Calculated maximum zone-centre phonon frequency without LO shift, volume per atom and formation energy of 9 crystals of space group Amm2 that contain chlorine. Method PET-OMAD-S, program UPET.

| crystal | max. phonon at Γ, no LO shift (cm⁻¹) | volume per atom (Å³) | formation energy (eV/atom) |
|---|---|---|---|
| NaCuCl2 | 259.3 | 19.2 | -0.99 |
| NaLiCl2 | 384.1 | 20.4 | -1.77 |
| NaAuCl2 | 199.7 | 21.5 | -0.77 |
| NaAgCl2 | 209.6 | 22.0 | -1.08 |
| Sr2Zr2P3Cl3 | 400.0 | 23.8 | -1.42 |
| GeSnSbCl | 161.6 | 24.1 | -0.17 |
| CdSnSbCl | 146.6 | 25.4 | -0.25 |
| Cs2HgGeCl6 | 218.7 | 29.3 | -1.32 |
| K5PS4Cl2 | 533.9 | 30.0 | -1.30 |

The highest formation energy belongs to GeSnSbCl at -0.17 eV/atom, the lowest formation energy to NaLiCl2 at -1.77 eV/atom. Mostly, a crystal with a higher formation energy has a lower maximum zone-centre phonon frequency without LO shift. An exception is K5PS4Cl2: its formation energy is higher than that of NaLiCl2 (-1.30 eV/atom against -1.77 eV/atom), yet its maximum zone-centre phonon frequency without LO shift is higher (533.9 cm⁻¹ against 384.1 cm⁻¹).